The band gap and bulk modulus of 13 crystals that contain hydrogen were calculated with PBEsol in Quantum ESPRESSO 7.5 and are listed below.

```
crystal                    band gap (eV)  bulk modulus (GPa)
Ti3NbH8 (Pm-3m)                     0.00               160.4
CsH (rock salt)                     2.05                10.1
LiSrH3 (cubic perovskite)           1.62                46.1
H4BrN (P-43m)                       4.20                23.3
LiNi3H4 (Pm-3m)                     0.00               173.2
SrGaSnH (P3m1)                      0.44                44.2
K4H3Br (Pm-3m)                      3.15                15.6
LiPbH3 (cubic perovskite)           0.00                46.5
KHCl2 (I4/mcm)                      5.49                15.9
SrGa2H2 (P-3m1)                     0.00                50.9
Hf3TiH8 (I4/mmm)                    0.00               153.1
CsH (CsCl type)                     2.54                14.7
BaGaSnH (P3m1)                      0.29                41.9
```

Mean band gap: 0.24 eV for the 3 crystals that contain gallium, 1.91 eV for the rest. The bulk modulus tends to be lower where the band gap is larger. An exception: the band gap of H4BrN is larger than that of CsH (rock salt) (4.20 eV against 2.05 eV), but its bulk modulus is higher (23.3 GPa against 10.1 GPa).

Band gaps from PBEsol usually come out smaller than the measured ones.